## Calculated volume per atom and Fermi velocity for crystals that contain arsenic

For 8 crystals that contain arsenic, the volume per atom and Fermi velocity were calculated with PBE in CP2K. The results are listed in the table below.

| crystal | volume per atom (Å³) | mean Fermi velocity (×10⁵ m/s) |
|---|---|---|
| BiAs (zinc blende) | 37.819 | 6.0 |
| AlBiAsP (Pmm2) | 28.289 | 5.4 |
| SrZrAs2 (R-3m) | 25.351 | 5.6 |
| GaAs (NiAs type) | 19.977 | 8.0 |
| TaAgAs2 (R-3m) | 19.218 | 4.2 |
| WAs (wurtzite) | 17.490 | 3.3 |
| Nb2AsP (Imm2) | 16.906 | 3.0 |
| HfTiAsC (P4/mmm) | 15.538 | 5.3 |

No crystal in the table exceeds the volume per atom of BiAs, which is 37.819 Å³, and none falls below that of HfTiAsC, which is 15.538 Å³. In most of the table, where the volume per atom is larger, the Fermi velocity is higher as well. Compare AlBiAsP (volume per atom 28.289 Å³, Fermi velocity 5.4 ×10⁵ m/s) with GaAs (volume per atom 19.977 Å³, Fermi velocity 8.0 ×10⁵ m/s). The volume per atom is larger for AlBiAsP, but the Fermi velocity is lower, contrary to the tendency. In the same way, the Fermi velocity of WAs (3.3 ×10⁵ m/s) is lower than that of HfTiAsC (5.3 ×10⁵ m/s), even though WAs has the larger volume per atom of the two (17.490 Å³ and 15.538 Å³ respectively).